Here we collect calculated values of the density, formation energy, volume per atom and band gap for 10 crystals of space group P1. Every value comes from r2SCAN calculations run in the unnamed code.

```
crystal        density (g/cm³)  formation energy (eV/atom)  volume per atom (Å³)  band gap (eV)
Ag2H6SeSO10                3.5                       -0.92                 11.63           2.27
MgGa2TeSe3                 4.6                       -0.84                 27.37           2.19
Zn2HgS3                    6.0                       -0.58                 19.64           1.17
Zn2HgSe3                   7.0                       -0.50                 22.54           0.65
Al3Co8Si5                  6.5                       -0.50                 11.10           0.00
CaCuAuSn2                  7.8                       -0.41                 22.83           0.00
Al8Ag3Au4Pt                9.4                       -0.34                 16.87           0.00
Zn2HgTe3                   7.1                       -0.30                 27.80           0.50
Ga6In6Sb9As2P              5.5                       -0.25                 30.05           0.00
SiGe2Pb                    6.1                        0.20                 26.02           0.00
```

As a general trend, a crystal with a higher formation energy tends to have a smaller band gap. Compare Zn2HgTe3 with Al3Co8Si5. The formation energy is -0.30 eV/atom for Zn2HgTe3 and -0.50 eV/atom for Al3Co8Si5, so Zn2HgTe3 has the higher formation energy, but its band gap is larger: 0.50 eV against 0.00 eV. The series Zn2HgS3 1.17 eV, Zn2HgSe3 0.65 eV, Zn2HgTe3 0.50 eV replaces one element by the next one down its group, and the band gap drops each time.